Using VASP at the PBEsol level, we have calculated the lattice parameter b, effective hole mass and static permittivity of 6 crystals of space group Pbam, and the table below sets them side by side.

| crystal | b (Å) | hole mass (mₑ) | static relative permittivity |
|---|---|---|---|
| Ba2PbO4 | 10.58 | 1.649 | 17.3 |
| BaTa2O6 | 10.42 | 1.732 | 38.0 |
| Ca2PbO4 | 9.78 | 1.763 | 14.3 |
| Sr2PbO4 | 10.09 | 2.397 | 14.0 |
| Cs2HgS2 | 10.10 | 2.917 | 7.5 |
| Ta2O5 | 11.95 | 4.913 | 12.5 |

In the table, BaTa2O6 has the highest static permittivity and Cs2HgS2 the lowest, with values of 38.0 and 7.5 respectively. The table suggests that the static permittivity generally runs against the effective hole mass: crystals whose effective hole mass is larger mostly have a static permittivity that is lower. Looking closely, BaTa2O6 and Ba2PbO4 do not fit the pattern. The effective hole mass is 1.732 mₑ for BaTa2O6 and 1.649 mₑ for Ba2PbO4, while the static permittivity is 38.0 for BaTa2O6 and 17.3 for Ba2PbO4, so the static permittivity of BaTa2O6 is higher. Along Ca2PbO4 14.3, Sr2PbO4 14.0, Ba2PbO4 17.3, where only one element changes and it descends its group, the static permittivity shows no consistent rise or fall. With 1.732 mₑ and 1.763 mₑ, BaTa2O6 and Ca2PbO4 hardly differ in effective hole mass, and yet the static permittivity of BaTa2O6, 38.0, is clearly distinct from that of Ca2PbO4, 14.3.